Effective hole mass, effective electron mass and formation energy computed for crystals of space group R3

Table 1 gives calculated values of effective hole mass, effective electron mass and formation energy for 15 crystals of space group R3. The calculations used LDA and were run in VASP.

```
crystal	hole mass (mₑ)	electron mass (mₑ)	formation energy (eV/atom)
Cd6TeSe5	0.14	0.05	-0.4990
Al2GaInS6	0.62	0.16	-0.9283
Mg6TeSe5	0.56	0.18	-1.1699
Zn2GeSnO6	2.25	0.22	-1.9010
MgCdSn2O6	2.04	0.24	-2.1212
Al5InN6	0.86	0.29	-1.4535
ScAlGa2Se6	0.79	0.32	-0.8115
Mg2GeSnO6	1.86	0.33	-2.5150
LuAl2GaO6	1.81	0.38	-3.2089
ScAlGa2O6	2.01	0.40	-2.9480
AsPI6	0.82	0.40	-0.5186
LiHf2BiO6	2.11	0.61	-3.0578
LiHfTiBiO6	2.10	0.81	-2.9266
La2SnPbO6	2.00	1.68	-2.7213
Sc2TiZnO6	1.57	1.81	-3.3505
```

In most cases, a larger effective electron mass goes with a lower formation energy. A counterexample is found in AsPI6 and MgCdSn2O6. With 0.40 mₑ against 0.24 mₑ, AsPI6 has the larger effective electron mass. With -0.5186 eV/atom against -2.1212 eV/atom, its formation energy is still higher than that of MgCdSn2O6. Crystals that contain oxygen number 9 in this table. Their mean formation energy is -2.7500 eV/atom, compared with -0.8968 eV/atom for the others. Across the table, the formation energy is highest for Cd6TeSe5 and lowest for Sc2TiZnO6. The two values are -0.4990 eV/atom and -3.3505 eV/atom.

Calculations of this kind do not show whether all of these crystals can be made. Some of them exist only on paper.